## Crystals of space group I4/mmm and their densities of states near the Fermi level

The table lists the densities of states near the Fermi level of 17 crystals of space group I4/mmm, calculated with r2SCAN in VASP. All values refer to crystal structures that had been relaxed with PBE in an earlier step. The mean atomic mass is not a result of the calculations but follows directly from the chemical formula.

```json
[
  {"crystal": "YCo2B2", "DOS within 0.2 eV of the Fermi level (states/eV per atom)": 0.32, "mean atomic mass (u)": 45.7},
  {"crystal": "LaRu2P2", "DOS within 0.2 eV of the Fermi level (states/eV per atom)": 0.50, "mean atomic mass (u)": 80.6},
  {"crystal": "LaNi2Ge2", "DOS within 0.2 eV of the Fermi level (states/eV per atom)": 0.75, "mean atomic mass (u)": 80.3},
  {"crystal": "Nb4N3", "DOS within 0.2 eV of the Fermi level (states/eV per atom)": 0.37, "mean atomic mass (u)": 59.1},
  {"crystal": "Si2Sb2O", "DOS within 0.2 eV of the Fermi level (states/eV per atom)": 0.33, "mean atomic mass (u)": 63.1},
  {"crystal": "HfNb4N5", "DOS within 0.2 eV of the Fermi level (states/eV per atom)": 0.35, "mean atomic mass (u)": 62.0},
  {"crystal": "SrAl4", "DOS within 0.2 eV of the Fermi level (states/eV per atom)": 0.23, "mean atomic mass (u)": 39.1},
  {"crystal": "SrLaBi", "DOS within 0.2 eV of the Fermi level (states/eV per atom)": 0.83, "mean atomic mass (u)": 145.2},
  {"crystal": "WGe2", "DOS within 0.2 eV of the Fermi level (states/eV per atom)": 0.24, "mean atomic mass (u)": 109.7},
  {"crystal": "CoNi2Si6", "DOS within 0.2 eV of the Fermi level (states/eV per atom)": 0.14, "mean atomic mass (u)": 38.3},
  {"crystal": "La2Sb", "DOS within 0.2 eV of the Fermi level (states/eV per atom)": 1.22, "mean atomic mass (u)": 133.2},
  {"crystal": "Zr2TiN3", "DOS within 0.2 eV of the Fermi level (states/eV per atom)": 0.37, "mean atomic mass (u)": 45.4},
  {"crystal": "Pd5B", "DOS within 0.2 eV of the Fermi level (states/eV per atom)": 0.67, "mean atomic mass (u)": 90.5},
  {"crystal": "ScFe5Sn2C2", "DOS within 0.2 eV of the Fermi level (states/eV per atom)": 0.65, "mean atomic mass (u)": 58.6},
  {"crystal": "Sr2MoO4", "DOS within 0.2 eV of the Fermi level (states/eV per atom)": 0.34, "mean atomic mass (u)": 47.9},
  {"crystal": "Zr2NbMo2C5", "DOS within 0.2 eV of the Fermi level (states/eV per atom)": 0.38, "mean atomic mass (u)": 52.7},
  {"crystal": "WMo4", "DOS within 0.2 eV of the Fermi level (states/eV per atom)": 0.83, "mean atomic mass (u)": 113.5}
]
```

A higher mean atomic mass is, for most entries, accompanied by a higher density of states near the Fermi level. WGe2 and ScFe5Sn2C2 run counter to this tendency. With 109.7 u, WGe2 has a higher mean atomic mass than ScFe5Sn2C2 with 58.6 u, but a lower density of states near the Fermi level: 0.24 states/eV per atom compared with 0.65 states/eV per atom. The density of states near the Fermi level ranges from 0.14 states/eV per atom for CoNi2Si6 to 1.22 states/eV per atom for La2Sb.